We calculated the mean nearest-neighbour distance and density of states near the Fermi level of 10 crystals of space group Amm2 with r2SCAN in GPAW 26.7.0, and the table collects the results. The mean atomic mass needs no calculation beyond the formula itself.

| crystal | mean nearest-neighbour distance (Å) | DOS within 0.2 eV of the Fermi level (states/eV per atom) | mean atomic mass (u) |
|---|---|---|---|
| YNbCoAu | 2.66 | 0.46 | 109.43 |
| Si4GeC3 | 1.96 | 0.09 | 27.63 |
| TaRe2WP4 | 2.45 | 0.43 | 107.64 |
| Zn9Cd | 2.71 | 0.22 | 70.08 |
| HfWSi4 | 2.58 | 0.42 | 79.11 |
| Al3NiPtMo | 2.61 | 0.54 | 71.78 |
| ZrTiVSi3 | 2.62 | 0.42 | 45.71 |
| IrRu5WMo | 2.68 | 0.81 | 122.17 |
| Ta2Ru3MoSi3 | 2.50 | 0.60 | 93.92 |
| Pd2Pt3RuSi3 | 2.43 | 0.42 | 109.27 |

A higher density of states near the Fermi level tends to go with a higher mean atomic mass in this table. The tendency does not hold for Al3NiPtMo and Pd2Pt3RuSi3. Although Al3NiPtMo has the higher density of states near the Fermi level, 0.54 states/eV per atom compared with 0.42 states/eV per atom, its mean atomic mass of 71.78 u is lower than the 109.27 u of Pd2Pt3RuSi3. The density of states near the Fermi level ranges from 0.09 states/eV per atom for Si4GeC3 to 0.81 states/eV per atom for IrRu5WMo.